Band gap, volume per atom and density across crystals of space group C2/m that contain nitrogen

The table below lists the band gap, volume per atom and density of 9 crystals of space group C2/m that contain nitrogen, calculated with PBE in the unnamed code. Unlike the other columns, the mean atomic mass comes from the formula alone, not from the calculations. It is worth remembering that PBE usually gives band gaps smaller than those measured. PBE usually gives volumes slightly larger than measured, and so densities slightly too low.

```
crystal,band gap (eV),volume per atom (Å³),density (g/cm³),mean atomic mass (u)
Zr3CN2,0.00,12.4,6.973,52.3
Hf2CN,0.00,12.2,13.003,95.7
Sc3In2N5,1.60,12.1,5.953,43.5
Sc3InN4,0.83,11.9,5.347,38.2
Y2ScAl3N6,0.79,11.1,4.838,32.3
Sc3Ga2N5,1.17,10.9,5.252,34.4
Sc3Al2N5,0.68,10.4,4.136,25.9
Hf2Ru5N7,0.00,10.3,11.016,68.6
ScAl3Ga2N6,2.79,9.4,5.141,29.1
```

Where the mean atomic mass is higher, the density is usually higher too. Compare Y2ScAl3N6 and ScAl3Ga2N6. The mean atomic mass of Y2ScAl3N6 (32.3 u) is higher than that of ScAl3Ga2N6 (29.1 u), but the density of Y2ScAl3N6 (4.838 g/cm³) is lower than that of ScAl3Ga2N6 (5.141 g/cm³). The lower density of Y2ScAl3N6 despite its heavier atoms comes from the room they occupy. Each atom takes up 11.1 Å³, compared with 9.4 Å³ in ScAl3Ga2N6. Averaged over the 6 crystals that contain scandium, the density is 5.111 g/cm³. For the remaining crystals the mean is 10.331 g/cm³.